## Volume per atom and density of crystals that contain oxygen

Using SevenNet and SevenNet-l3i5, the volume per atom and density were calculated for 12 crystals that contain oxygen, as listed in the table below. The mean atomic mass needs no calculation, since the formula alone fixes it.

| crystal | mean atomic mass (u) | volume per atom (Å³) | density (g/cm³) |
|---|---|---|---|
| Si3GeO8 (Cmmm) | 23.74 | 8.391 | 4.70 |
| KLuIrO4 (I4mm) | 67.18 | 13.282 | 8.40 |
| MgZnCdO3 (P-3m1) | 41.68 | 11.097 | 6.24 |
| AgPbOF (P4/nmm) | 87.52 | 15.977 | 9.10 |
| BaRu2PbO6 (P4_2/mcm) | 64.27 | 13.110 | 8.14 |
| Ti2SnPbO6 (R32) | 51.76 | 12.392 | 6.94 |
| NaLaPb2O6 (P4/mmm) | 67.23 | 15.495 | 7.20 |
| SiGeN2O (P2_1) | 28.95 | 13.140 | 3.66 |
| CuBiO2 (P4mm) | 76.13 | 14.748 | 8.57 |
| Sr2HfSnO6 (P4/mmm) | 56.84 | 14.046 | 6.72 |
| GeTe2O6 (P2_1/c) | 47.09 | 15.630 | 5.00 |
| TiO2 (Pbcn) | 26.62 | 10.529 | 4.20 |

The largest volume per atom belongs to AgPbOF, and the smallest to Si3GeO8. The volume per atom mostly rises along with the mean atomic mass. KLuIrO4 does not fit this tendency. Its mean atomic mass is higher than that of GeTe2O6 (67.18 u against 47.09 u), yet its volume per atom is smaller (13.282 Å³ against 15.630 Å³).